Using MACE 0.3.16, the Young's modulus, Poisson's ratio and longitudinal speed of sound were calculated at the MACE-MPA-0 level for 18 crystals of space group C2/m, and the values are summarised in the following table.

\begin{tabular}{lrrr}
\hline
crystal & Young's modulus (GPa) & Poisson's ratio & longitudinal speed of sound (km/s) \\
\hline
CdBiS2I & 35.40 & 0.27 & 2.731 \\
CsYNi4As4 & 56.24 & 0.29 & 3.499 \\
SrLaGa8 & 57.69 & 0.30 & 3.557 \\
BaSr2Ca15 & 18.80 & 0.30 & 3.692 \\
Sr3Pt2O7 & 129.77 & 0.32 & 4.980 \\
ThHf2O6 & 157.64 & 0.30 & 5.032 \\
Li2ScSbS4 & 68.17 & 0.27 & 5.083 \\
Co5Pd2 & 208.35 & 0.31 & 5.454 \\
Mn4CdO8 & 78.80 & 0.36 & 5.460 \\
La5YTa2O14 & 168.66 & 0.28 & 5.574 \\
W6Mo & 387.88 & 0.32 & 5.581 \\
Co3Cu & 228.25 & 0.29 & 5.818 \\
Co8BC3 & 157.50 & 0.36 & 5.830 \\
LaY5Nb2O14 & 177.74 & 0.28 & 6.440 \\
AlInO3 & 168.90 & 0.30 & 6.639 \\
Hf5NbC6 & 493.64 & 0.22 & 6.892 \\
Y4HfTi2SnO14 & 252.21 & 0.28 & 7.433 \\
ZrTi5N6 & 360.40 & 0.26 & 8.784 \\
\hline
\end{tabular}

Values of the longitudinal speed of sound range from 2.731 km/s for CdBiS2I to 8.784 km/s for ZrTi5N6. Broadly speaking, the Young's modulus follows the longitudinal speed of sound: where one is higher, the other is usually higher.

The comparison of Co8BC3 with Co5Pd2 runs counter to this trend. Although Co8BC3 has the higher longitudinal speed of sound of the two (5.830 km/s against 5.454 km/s), its Young's modulus is lower (157.50 GPa against 208.35 GPa). With longitudinal speeds of sound of 5.574 km/s and 5.581 km/s, La5YTa2O14 and W6Mo are nearly matched, but the Young's modulus of La5YTa2O14 is 168.66 GPa and that of W6Mo is 387.88 GPa. Separating the table into the 3 crystals that contain strontium and the others gives mean longitudinal speeds of sound of 4.076 km/s and 5.750 km/s respectively.